The table lists 7 crystals of space group I4_1/a that contain tin with their lattice parameter c, band gap and mean nearest-neighbour distance. We calculated these values with PBEsol, using VASP 6.6.1. The mean atomic mass column requires no calculation. The formula alone determines it.

| crystal | mean atomic mass (u) | c (Å) | band gap (eV) | mean nearest-neighbour distance (Å) |
|---|---|---|---|---|
| HfSnSe4 | 102.2 | 13.7439 | 0.0 | 2.6304 |
| AuSn4 | 134.4 | 13.0173 | 0.0 | 2.8789 |
| GeSnO4 | 42.6 | 10.7124 | 1.2 | 1.8387 |
| SnSiO4 | 35.1 | 10.6960 | 2.1 | 1.7356 |
| TiSnO4 | 38.4 | 10.5708 | 2.1 | 1.8976 |
| ZrSnO4 | 45.7 | 10.5684 | 3.2 | 2.0157 |
| HfSnO4 | 60.2 | 10.4853 | 3.0 | 2.0114 |

At 13.7439 Å, HfSnSe4 shows the largest lattice parameter c of the set. HfSnO4 shows the smallest, with 10.4853 Å. We observe an inverse trend between the lattice parameter c and the band gap. Exceptions may occur. The trend does not hold for ZrSnO4 and HfSnO4. ZrSnO4 has a lattice parameter c of 10.5684 Å, which is larger than the 10.4853 Å of HfSnO4. Its band gap of 3.2 eV is still larger than the 3.0 eV of HfSnO4. Measured band gaps are usually larger than those from PBEsol.